## Point defects in crystals that contain copper: density of states near the Fermi level, distance to the site's neighbours and change in volume per atom

Below are density of states near the Fermi level, distance to the site's neighbours and change in volume per atom of 7 point defects in crystals that contain copper. We calculated them with the unnamed code at the PBEsol level.

| crystal | crystal structure | defect | DOS within 0.4 eV of the Fermi level (states/eV per atom) | mean distance to neighbours (Å) | change in volume (%) |
|---|---|---|---|---|---|
| Cu | fcc | Mo-doped, cell of 27 atoms | 0.50 | 2.561 | 1.9 |
| Cu3AsS4 | I-42m | Sn-doped, cell of 32 atoms | 0.33 | 2.421 | 1.4 |
| KCu4S3 | P4/mmm | Y-doped, cell of 32 atoms | 0.32 | 3.500 | −3.0 |
| Al2Cu | I4/mcm | 25% Mg | 0.31 | 2.688 | 7.4 |
| CaCuO2 | P4/mmm | S-doped, cell of 32 atoms | 0.22 | 2.079 | 4.4 |
| Ba2CuO3 | Immm | N-doped, cell of 30 atoms | 0.19 | 1.970 | 0.4 |
| HfCu2P2 | P-3m1 | Sc-doped, cell of 30 atoms | 0.15 | 2.645 | 0.1 |

The density of states near the Fermi level does not follow the change in volume per atom in any obvious way. The change in volume per atom ranges from −3.0 % for Y-doped KCu4S3 to 7.4 % for Al2Cu with 25% Mg.